The table lists the density of states near the Fermi level, change in volume per atom and distance to the site's neighbours of 7 point defects in crystals that contain gallium, all calculated with r2SCAN in VASP.

```
crystal     crystal structure                      defect  DOS within 0.4 eV of the Fermi level (states/eV per atom)  change in volume (%)  mean distance to neighbours (Å)
Ga6PN5                   P3m1                       20% O                                                       0.12                   3.1                           2.0416
Ga2Cu                  P4/mmm  Zn-doped, cell of 24 atoms                                                       0.25                   1.4                           2.6974
Ga3Pt5                   Cmmm  Si-doped, cell of 32 atoms                                                       0.30                   0.6                           2.7664
GaIn2Te3                P-3m1                      25% Sn                                                       0.38                   1.5                           3.1524
Ti2Ga2PtRh              P-6m2                      25% Nb                                                       0.54                   0.9                           2.8525
YTi2Ga4                I4/mmm                      25% Si                                                       0.63                  -2.5                           2.7511
Cr2GaC               P6_3/mmc                       25% N                                                       0.90                   0.2                           1.9406
```

The largest change in volume per atom in the table, 3.1 %, was found for Ga6PN5 with 20% O. The smallest, -2.5 %, was found for YTi2Ga4 with 25% Si. In most cases, a larger change in volume per atom went with a lower density of states near the Fermi level. GaIn2Te3 with 25% Sn and Zn-doped Ga2Cu went against this. With a change in volume per atom of 1.5 %, GaIn2Te3 with 25% Sn exceeded Zn-doped Ga2Cu, at 1.4 %, yet the density of states near the Fermi level of GaIn2Te3 with 25% Sn was 0.38 states/eV per atom and thus higher than the 0.25 states/eV per atom of Zn-doped Ga2Cu.